Calculated work function and density of states near the Fermi level for films with (001) faces that contain silicon

The numbers below are calculated, not measured: work function and density of states near the Fermi level for 8 films with (001) faces that contain silicon, obtained with LDA in CP2K. The crystal structures were relaxed beforehand with PBE, not with the method used for these values.

```
crystal        crystal structure    film  work function (eV)  DOS within 0.2 eV of the Fermi level (states/eV per atom)
Ti2MoSi6(001)               C222  13.0 Å                 4.0                                                       0.61
TiSi2(001)                  Fddd   4.3 Å                 4.2                                                       0.77
TiSi(001)                   Pnma  10.0 Å                 4.2                                                       0.86
MnSi(001)                  P2_13   9.0 Å                 4.3                                                       0.60
NiSi(001)                   Pnma   8.4 Å                 4.6                                                       0.48
ZrSi2(001)                  Cmcm   9.2 Å                 4.6                                                       0.38
TiMo2Si6(001)               C222  19.5 Å                 4.7                                                       0.44
TiSiGe(001)                 P2/c  12.1 Å                 4.8                                                       0.60
```

In this set, TiSi(001) has the highest density of states near the Fermi level, 0.86 states/eV per atom, and ZrSi2(001) the lowest, 0.38 states/eV per atom. As a rough rule, crystals with a larger work function here tend to have a lower density of states near the Fermi level, though not in every case. TiSiGe(001) and ZrSi2(001) go against the trend. The work function is larger for TiSiGe(001) (4.8 eV versus 4.6 eV), but the density of states near the Fermi level of TiSiGe(001) (0.60 states/eV per atom) is higher than that of ZrSi2(001) (0.38 states/eV per atom).